The table lists the band gap and maximum atomic spin moment of 8 sheets that contain sulfur, as calculated with rev-vdW-DF2 in VASP. Before the values were calculated, the structures were relaxed with PBEsol.

| crystal | band gap (eV) | max. spin moment of an atom (μB) |
|---|---|---|
| Cr4SBr4O3 | 0.460 | 2.9 |
| Hf2VS6 | 0.000 | 1.0 |
| Cr4S3Br4O | 0.349 | 3.0 |
| CrSbS4 | 0.000 | 2.5 |
| CrBiS4 | 0.000 | 2.2 |
| CrPS4 | 0.634 | 2.8 |
| Cr2SBr2O | 0.320 | 3.0 |
| CrAsS4 | 0.000 | 2.1 |

Where the maximum atomic spin moment is larger, the band gap is mostly larger too. This tendency is not followed by Cr2SBr2O and CrPS4. Although Cr2SBr2O has the larger maximum atomic spin moment (3.0 μB, compared with 2.8 μB for CrPS4), its band gap of 0.320 eV is smaller than the 0.634 eV of CrPS4. The 3 crystals that contain oxygen have a mean band gap of 0.376 eV. For the others, the mean is 0.127 eV.